Crystals that contain gallium: calculated density, Young's modulus and volume per atom

The table that follows reports the density, Young's modulus and volume per atom of 9 crystals that contain gallium, each calculated with PET-OMAD-S in UPET.

| crystal | structure | density (g/cm³) | Young's modulus (GPa) | volume per atom (Å³) |
|---|---|---|---|---|
| La2GaBiBr3 | P4/mmm | 5.8 | 41.34 | 32.42 |
| La6MgGa | P4/mmm | 6.4 | 34.05 | 30.12 |
| Ga3In5Te8 | C2 | 6.4 | 37.35 | 29.41 |
| Al4Ga5InSb10 | Pm | 5.1 | 66.82 | 29.36 |
| AlGa3SbAs3 | Pmm2 | 5.0 | 85.50 | 24.20 |
| AlGa7As6P2 | Cm | 4.8 | 96.21 | 22.06 |
| GaP | R-3m | 4.2 | 106.81 | 20.11 |
| AlGa2AsPN | C222_1 | 4.6 | 146.28 | 17.07 |
| AlGa3InN5 | P1 | 5.9 | 220.36 | 11.93 |

The values of the Young's modulus span from 34.05 GPa, found for La6MgGa, to 220.36 GPa, found for AlGa3InN5. There is a broad tendency for the volume per atom to be smaller in crystals whose Young's modulus is higher. An exception is La2GaBiBr3: its Young's modulus is higher than that of La6MgGa (41.34 GPa against 34.05 GPa), yet its volume per atom is larger (32.42 Å³ against 30.12 Å³).